**Results for elemental crystals: density and mean nearest-neighbour distance**

Below are 11 elemental crystals with their density and mean nearest-neighbour distance. All values were calculated with SevenNet-l3i5 using SevenNet.

\begin{tabular}{lrrr}
\hline
crystal & structure & density (g/cm³) & mean nearest-neighbour distance (Å) \\
\hline
As & R-3m & 5.31 & 2.55 \\
Pd & Cmcm & 10.82 & 2.69 \\
Zn & I-43d & 6.76 & 2.70 \\
W & fcc & 18.44 & 2.86 \\
Nb & bcc & 8.43 & 2.88 \\
Te & P3\_121 & 5.98 & 2.88 \\
Sb & Pm-3m & 6.73 & 3.11 \\
Bi & C2/m & 10.17 & 3.18 \\
In & bcc & 6.85 & 3.31 \\
Sn & hcp & 7.06 & 3.36 \\
Ba & fcc & 3.56 & 4.49 \\
\hline
\end{tabular}

Ba comes out on top for mean nearest-neighbour distance with 4.49 Å, while As sits at the bottom with 2.55 Å. In this table, the density and the mean nearest-neighbour distance don't seem to be related in any clear way.